Each of the 15 sheets that contain selenium in the table has its electron affinity and minimum direct gap from a calculation with r2SCAN+rVV10, run in VASP. The crystal structures had been relaxed with PBEsol before these calculations.

| crystal | electron affinity (eV) | minimum direct gap (eV) |
|---|---|---|
| GeSeS | 5.66 | 0.489 |
| Sn2TeSe | 3.29 | 0.800 |
| SnSe | 3.31 | 0.911 |
| In2Se3 | 5.80 | 0.991 |
| Sb2Se3 | 4.79 | 1.011 |
| BiSb3Se6 | 4.85 | 1.086 |
| BiSbSe3 | 4.87 | 1.275 |
| Bi4Se3S3 | 3.64 | 1.292 |
| ZrSe2 | 5.18 | 1.398 |
| MoTeSe | 3.70 | 1.477 |
| Bi2Se3 | 4.99 | 1.546 |
| TaNbSe2S2I4 | 3.70 | 1.678 |
| HfSe2 | 4.96 | 1.778 |
| InSe | 3.58 | 2.490 |
| GaSe | 3.53 | 2.705 |

GaSe has the largest minimum direct gap in the table, 2.705 eV, and GeSeS has the smallest, at 0.489 eV. Knowing the electron affinity of a crystal here says little about its minimum direct gap. Bi4Se3S3 and InSe have nearly the same electron affinity, 3.64 eV and 3.58 eV, but clearly different minimum direct gaps: 1.292 eV and 2.490 eV.